**Calculated effective hole mass and minimum direct gap of crystals that contain lead**

Calculations with GLLB-SC in GPAW yield the effective hole mass and minimum direct gap of 17 crystals that contain lead, which the table collects. Before these calculations, the structures were relaxed with PBEsol.

```
crystal              hole mass (mₑ)  minimum direct gap (eV)
MgPbSeS (R3m)                  0.35                    2.101
Ca2PbF6 (P-3m1)                2.45                    7.801
SiPbS4 (I-4)                   0.72                    1.970
PbTiO3 (Amm2)                  0.58                    3.680
ZnPbS2 (Pmmn)                  0.34                    1.556
Nb2PbO6 (R3)                   2.68                    4.784
CdPbSe2 (R3m)                  0.64                    2.663
CdPbSe2 (R-3m)                 0.46                    1.287
BaTi2PbO6 (I4mm)               1.01                    3.856
ZnPbSeS (R3m)                  0.68                    2.566
MgHg2PbS4 (P3m1)               0.39                    1.403
CdGePbS4 (I-4)                 0.98                    3.671
LiPb2BiO6 (R3)                 2.29                    1.946
ZnPb2Se3 (P3m1)                0.60                    2.094
HgPb5Te5S (Cm)                 0.39                    1.401
Zn2Pb2Te2SeS (P3m1)            0.53                    2.068
TaPb2BiO6 (Amm2)               0.76                    3.308
```

No crystal here exceeds Nb2PbO6 in effective hole mass, and none falls below ZnPbS2. The minimum direct gap and the effective hole mass mostly rise together: crystals with a larger minimum direct gap usually show a larger effective hole mass. PbTiO3 and LiPb2BiO6 go against this tendency: PbTiO3 has the larger minimum direct gap of the two (3.680 eV against 1.946 eV), yet its effective hole mass, 0.58 mₑ, is smaller than that of LiPb2BiO6, 2.29 mₑ. For SiPbS4 and LiPb2BiO6, the minimum direct gap is almost the same (1.970 eV and 1.946 eV), while the effective hole mass is 0.72 mₑ for the first and 2.29 mₑ for the second.